**Table of density and mean nearest-neighbour distance for crystals of four elements**

Calculations with PBEsol in GPAW gave the density and mean nearest-neighbour distance of 14 crystals of four elements, which are listed in the table. The mean atomic mass was worked out from the formula and was not part of the computed results.

```
crystal,structure,density (g/cm³),mean nearest-neighbour distance (Å),mean atomic mass (u)
Ba2CuTeO6,I4/mmm,7.00,2.1334,56.2
RuMoCN,P-6m2,9.40,2.1301,55.8
Lu2MgTiO6,P4/mmm,7.81,2.0156,51.8
LiAgB2C2,P-3m1,5.13,1.9032,26.7
Al4TeSeS2,Pm,3.03,2.3667,47.3
TiRuCN,P3m1,7.46,2.0501,43.7
In2GeTe2S2,Imm2,5.88,2.5942,88.8
Hf2CoPt3Si4,C222,12.30,2.4299,111.3
CoNi2Ir3Si3,P3m1,11.45,2.3201,93.0
MgZn3Se2S2,P3m1,4.25,2.3670,55.3
NiPd2IrGe2,P-4m2,11.79,2.4231,101.5
K2TaNbO6,Pm,5.84,2.0945,44.8
In4Cu4Se5S3,Imm2,5.48,2.3727,75.3
Lu4Cu4Se7S,Imm2,6.48,2.4446,96.2
```

In most pairs of crystals, the one with the larger mean nearest-neighbour distance also had the higher mean atomic mass. An example that did not follow was Al4TeSeS2 against RuMoCN. The mean nearest-neighbour distance was 2.3667 Å for Al4TeSeS2 and 2.1301 Å for RuMoCN, yet the mean atomic mass of Al4TeSeS2 (47.3 u) was lower than that of RuMoCN (55.8 u). In2GeTe2S2 came out with the largest mean nearest-neighbour distance (2.5942 Å), while LiAgB2C2 had the smallest (1.9032 Å).